Below are 13 crystals of space group P2/m. We calculated their mean nearest-neighbour distance and density with EAM, using LAMMPS 22 Jul 2025. No calculation is needed for the mean atomic mass. The formula gives it.

| crystal | mean nearest-neighbour distance (Å) | mean atomic mass (u) | density (g/cm³) |
|---|---|---|---|
| Al6CoNi5 | 2.441 | 42.9 | 6.2 |
| Co5NiCu2 | 2.500 | 60.1 | 8.8 |
| FeCo5 | 2.509 | 58.4 | 8.7 |
| Fe2Ni4CuPt | 2.511 | 75.6 | 11.0 |
| Fe2Ni2PdPt | 2.517 | 88.4 | 11.9 |
| CoNiPt | 2.520 | 104.2 | 14.4 |
| Fe2CoCu | 2.526 | 58.5 | 8.4 |
| Fe2Co2NiPd3 | 2.584 | 75.9 | 9.9 |
| CoCu3Au2 | 2.612 | 107.3 | 13.2 |
| Ni2Cu3Au3 | 2.612 | 112.4 | 13.7 |
| Fe3Ag4Pd3Pt2 | 2.713 | 109.0 | 12.4 |
| Ta7W | 2.817 | 181.3 | 17.0 |
| AlAg5 | 2.876 | 94.4 | 9.3 |

Compare the mean nearest-neighbour distance and mean atomic mass columns. Mostly, where the mean nearest-neighbour distance is larger, the mean atomic mass is higher too. Compare AlAg5 (mean nearest-neighbour distance 2.876 Å, mean atomic mass 94.4 u) with Ni2Cu3Au3 (mean nearest-neighbour distance 2.612 Å, mean atomic mass 112.4 u). AlAg5 has the larger mean nearest-neighbour distance, yet the lower mean atomic mass. Fe2CoCu and Fe2Ni4CuPt are also an exception. Fe2CoCu has the larger mean nearest-neighbour distance (2.526 Å against 2.511 Å). But its mean atomic mass is lower: 58.5 u against 75.6 u. Al6CoNi5 has the smallest mean nearest-neighbour distance of all entries. AlAg5 has the largest mean nearest-neighbour distance.